Below you'll find volume per atom, Young's modulus and effective hole mass for 7 crystals that contain aluminium. These are calculated values (PBEsol, run in the unnamed code).

| crystal | volume per atom (Å³) | Young's modulus (GPa) | hole mass (mₑ) |
|---|---|---|---|
| Al3AsP2 (Cm) | 21.22 | 111 | 0.305 |
| Al5Sb4As (I-4) | 27.78 | 78 | 0.188 |
| Sc3Al2N5 (Immm) | 10.06 | 392 | 0.404 |
| Al6As5P (P3m1) | 22.42 | 100 | 0.311 |
| Y6AlInN8 (C2/m) | 13.34 | 255 | 0.684 |
| Al3GaSbAs2P (Cm) | 23.58 | 97 | 0.190 |
| Al4GaAs5 (R3m) | 22.81 | 102 | 0.195 |

At the top end for volume per atom is Al5Sb4As with 27.78 Å³. At the bottom is Sc3Al2N5 with 10.06 Å³. The volume per atom and the Young's modulus tend to move in opposite directions here. Where the volume per atom is larger, the Young's modulus is usually lower. Al4GaAs5 doesn't fit that tendency. Its volume per atom is larger than that of Al6As5P (22.81 Å³ against 22.42 Å³), yet its Young's modulus is higher (102 GPa against 100 GPa).